I ran r2SCAN calculations in GPAW for 12 single layers. The table gives their effective hole mass, effective electron mass and electron affinity.

| crystal | hole mass (mₑ) | electron mass (mₑ) | electron affinity (eV) |
|---|---|---|---|
| Sn2TeSe | 0.1 | 0.130 | 3.5 |
| Sc2Te3 | 0.2 | 0.546 | 4.7 |
| SiAs | 0.4 | 0.243 | 3.7 |
| PtTe2 | 0.5 | 0.379 | 4.1 |
| Bi2Sb2Te4SeS | 0.5 | 0.119 | 4.4 |
| W2MoTe4Se2 | 0.5 | 0.419 | 3.8 |
| CaI2 | 0.6 | 0.655 | 2.7 |
| InBr | 0.7 | 0.310 | 2.5 |
| MgBr2 | 1.4 | 0.405 | 2.5 |
| CdF2 | 1.7 | 0.547 | 4.5 |
| GeP | 2.3 | 0.263 | 4.0 |
| GaInSe2 | 3.4 | 0.171 | 4.1 |

The effective hole mass ranges from 0.1 mₑ for Sn2TeSe to 3.4 mₑ for GaInSe2. Knowing the effective electron mass of a crystal here tells you little about its effective hole mass.

Split the table by whether the crystals contain tellurium. The 5 that do average 0.4 mₑ in effective hole mass, the others 1.5 mₑ. Similar effective electron mass doesn't mean similar effective hole mass here. Sc2Te3 and CdF2 have 0.546 mₑ and 0.547 mₑ for the first, and 0.2 mₑ and 1.7 mₑ for the second.